## Ionisation energy, energy above the bulk, mean nearest-neighbour distance and electron affinity of single layers

Using PBE+D3(BJ) in the unnamed code, we calculated the ionisation energy, energy above the bulk, mean nearest-neighbour distance and electron affinity of 6 single layers, and the results are listed below.

\begin{tabular}{lrrrr}
\hline
crystal & ionisation energy (eV) & energy above the bulk (J/m²) & mean nearest-neighbour distance (Å) & electron affinity (eV) \\
\hline
PbO & 4.72 & 0.4 & 2.2481 & 2.040 \\
MoSe2 & 5.28 & 0.6 & 2.5292 & 3.722 \\
GaS & 6.27 & 0.3 & 2.3437 & 3.727 \\
GeP & 5.61 & 0.5 & 2.3506 & 3.958 \\
Cr2SiGeTe6 & 4.82 & 0.4 & 2.5562 & 4.524 \\
GeSn2Se6 & 5.82 & 0.4 & 2.6187 & 5.338 \\
\hline
\end{tabular}

At the top end of the electron affinity range sits GeSn2Se6 with 5.338 eV, and at the bottom end sits PbO with 2.040 eV. On the whole, mean nearest-neighbour distance and electron affinity go together here: where the mean nearest-neighbour distance is larger, the electron affinity is usually larger too. Counterexample: MoSe2, mean nearest-neighbour distance 2.5292 Å, electron affinity 3.722 eV, against GaS, mean nearest-neighbour distance 2.3437 Å, electron affinity 3.727 eV. The mean nearest-neighbour distance is larger for MoSe2, the electron affinity smaller. The 3 crystals that contain germanium have a mean electron affinity of 4.607 eV. The rest average 3.163 eV.